Computed Debye temperature and shear modulus in crystals of space group Immm

For this exercise I calculated the Debye temperature and shear modulus of 16 crystals of space group Immm with MACE-MPA-0, running MACE, and collected the results in the table below.

\begin{tabular}{lrr}
\hline
crystal & elastic Debye temperature (K) & shear modulus (GPa) \\
\hline
MoB4 & 1005.2 & 211.00 \\
TaNb2C3 & 654.0 & 193.36 \\
Ti2GeSnO8 & 648.4 & 98.97 \\
Ta2NbC3 & 610.6 & 206.05 \\
Sc2AlSi2 & 576.0 & 67.63 \\
Ti2TaNbO8 & 533.4 & 78.01 \\
Rh2Ru & 521.2 & 174.20 \\
MnCo5NiPt & 449.1 & 101.04 \\
Mn2Ni5 & 446.7 & 76.80 \\
MnFeNi5Pt & 446.0 & 97.99 \\
Co5NiPt2 & 431.5 & 112.89 \\
Ce2HfO6 & 408.6 & 65.39 \\
CoNi5Pt2 & 400.3 & 96.39 \\
ZrIn2N3 & 336.6 & 42.81 \\
Fe3Pt2 & 315.8 & 68.93 \\
Ba2Sn3 & 151.3 & 13.10 \\
\hline
\end{tabular}

The highest shear modulus in the table belongs to MoB4 (211.00 GPa), the lowest to Ba2Sn3 (13.10 GPa). I see a tendency for shear modulus and Debye temperature to go up together, with some exceptions. Compare Co5NiPt2 with Sc2AlSi2: with shear modulus values of 112.89 GPa and 67.63 GPa, the shear modulus of Co5NiPt2 is higher. Its Debye temperature, however, is lower, at 431.5 K against 576.0 K. The same happens with Rh2Ru and Ti2GeSnO8. Although the shear modulus of Rh2Ru is higher than that of Ti2GeSnO8 (174.20 GPa and 98.97 GPa), the Debye temperature of Rh2Ru is lower: 521.2 K compared with 648.4 K. I split the table into the 3 crystals that contain niobium and the remaining ones. Their mean shear moduli are 159.14 GPa and 94.40 GPa.